Maximum atomic spin moment and gap between filled and empty levels computed for point defects in crystals that contain vanadium

The maximum atomic spin moment and gap between filled and empty levels of 12 point defects in crystals that contain vanadium are given in the table. All of them were obtained from calculations with r2SCAN in the unnamed code. The crystal structures themselves had been relaxed beforehand with a different method, PBEsol.

```
crystal      crystal structure                                                                     defect  max. spin moment of an atom (μB)  gap between filled and empty levels (eV)
NaV3O8                  P2_1/m                                  O vacancy (site 1 of 8), cell of 47 atoms                               0.3                                      0.00
NbVO5                       Cc                                                                       5% N                               0.6                                      1.25
HfTiV2O8                    Cm                                  V vacancy (5-fold site), cell of 35 atoms                               0.6                                      0.56
Na3VO4                   I-42m  H interstitial, +2.4% biaxial strain in the (001) plane, cell of 33 atoms                               0.6                                      0.98
MgV2O6                    Amm2                                  O vacancy (2-fold site), cell of 35 atoms                               0.7                                      0.00
TaVAl2O8                    Cm                                  O vacancy (site 5 of 8), cell of 35 atoms                               0.7                                      0.51
Hf2TiVO8                    Pm                                                  P-doped, cell of 24 atoms                               0.7                                      0.62
Ta3VO10                     Pm                                                                      10% N                               0.7                                      0.00
LuV4AgO12                  P-1                                  O vacancy (site 6 of 6), cell of 35 atoms                               1.1                                      0.48
V2Mn2O7                   C2/m                                                 Ru-doped, cell of 33 atoms                               3.8                                      0.00
Li2V2MnFeO8               C2/m                   O vacancy (next to 1 Li, 1 Mn and 1 V), cell of 41 atoms                               3.9                                      0.51
Lu2NbVO8                   I-4                                                 Eu-doped, cell of 24 atoms                               5.9                                      0.89
```

Knowing the maximum atomic spin moment of a crystal here tells you little about its gap between filled and empty levels.